### Crystals that contain tantalum: calculated net spin moment per atom and mean nearest-neighbour distance

Calculated values only: net spin moment per atom and mean nearest-neighbour distance of 9 crystals that contain tantalum, obtained with the unnamed code at the PBE level.

```
crystal            net moment per atom (μB)  mean nearest-neighbour distance (Å)
Hf2Ta3MnSb2 (Pm)                       0.12                                 2.71
TaNbAl4Co6 (Pmm2)                      0.33                                 2.54
TaVC2 (Pmm2)                           0.28                                 2.18
GdTaO4 (P2/c)                          1.17                                 2.00
TaCrMoC3 (P3m1)                        0.27                                 2.15
Ce2TaPO8 (Cm)                          0.17                                 1.90
TaMn (Cmmm)                            0.30                                 2.57
YTiTa2O8 (C2)                          0.08                                 1.97
TiTaN2 (P-6m2)                         0.21                                 2.19
```

For these entries, net spin moment per atom and mean nearest-neighbour distance appear unrelated. The net spin moment per atom ranges from 0.08 μB for YTiTa2O8 to 1.17 μB for GdTaO4.